I calculated the density and mean nearest-neighbour distance of 10 crystals of space group C222 with PET-MAD-S 1.6+D3(BJ), using UPET 0.3.1, and collect the results in the table below. The mean atomic mass is given for reference and comes from the chemical formula, not from any calculation.

```
crystal      density (g/cm³)  mean nearest-neighbour distance (Å)  mean atomic mass (u)
Si2GeO6                 2.87                                1.621                    25
TiSi2O6                 2.38                                1.633                    22
ZrTi3O8                 4.18                                1.939                    30
ZrHf2TiO8               6.46                                2.007                    52
Al2GaP3                 2.98                                2.356                    36
Zn6Te4SeS               5.51                                2.505                    84
Ti3Pt3SiGe2             9.77                                2.537                   100
W2MoSi6                 8.94                                2.543                    70
Cd6Te4SeS               5.65                                2.700                   108
MgCdHgTe3               5.84                                2.798                   120
```

The mean nearest-neighbour distance ranges from 1.621 Å for Si2GeO6 to 2.798 Å for MgCdHgTe3. I observe a general tendency for the mean atomic mass to be higher in crystals whose mean nearest-neighbour distance is larger, with some exceptions. I find a departure from this tendency in TiSi2O6 and Si2GeO6. The mean nearest-neighbour distance is 1.633 Å for TiSi2O6 and 1.621 Å for Si2GeO6, so it is larger for TiSi2O6, yet the mean atomic mass of TiSi2O6, 22 u, is lower than the 25 u of Si2GeO6.